**Change in volume per atom and density of states near the Fermi level computed for a set of point defects in crystals that contain titanium**

We calculated change in volume per atom and density of states near the Fermi level for 11 point defects in crystals that contain titanium. All values come from PBEsol calculations carried out in VASP.

```
crystal    crystal structure                      defect  change in volume (%)  DOS within 0.4 eV of the Fermi level (states/eV per atom)
Sr2TiNbO6               I4/m                       25% Y                 -1.29                                                      0.307
TiN                rock salt  Ga-doped, cell of 32 atoms                  0.27                                                      0.373
HfTi3N4                 Pmmm                     6.25% P                  3.82                                                      0.400
TiH2                fluorite   O-doped, cell of 24 atoms                  3.28                                                      0.442
TiMoN2                 P-6m2                    12.5% Sn                  2.08                                                      0.483
Zr3Ti2Si3           P6_3/mcm  Hf-doped, cell of 32 atoms                  1.02                                                      0.575
Ti8Si7Ge                Fmmm  As-doped, cell of 32 atoms                  1.76                                                      0.599
TiPd2                 I4/mmm  Ni-doped, cell of 27 atoms                 -0.97                                                      0.666
Ti3CoCuRu               P4mm  Sc-doped, cell of 24 atoms                  1.12                                                      0.909
Ti                    P6/mmm                    5.56% Hf                  1.62                                                      1.137
TiAlCo4                F-43m  In-doped, cell of 24 atoms                  2.16                                                      1.272
```

No clear connection between density of states near the Fermi level and change in volume per atom can be seen among these crystals. Among these crystals, HfTi3N4 with 6.25% P has the largest change in volume per atom, 3.82 %, and Sr2TiNbO6 with 25% Y has the smallest, -1.29 %.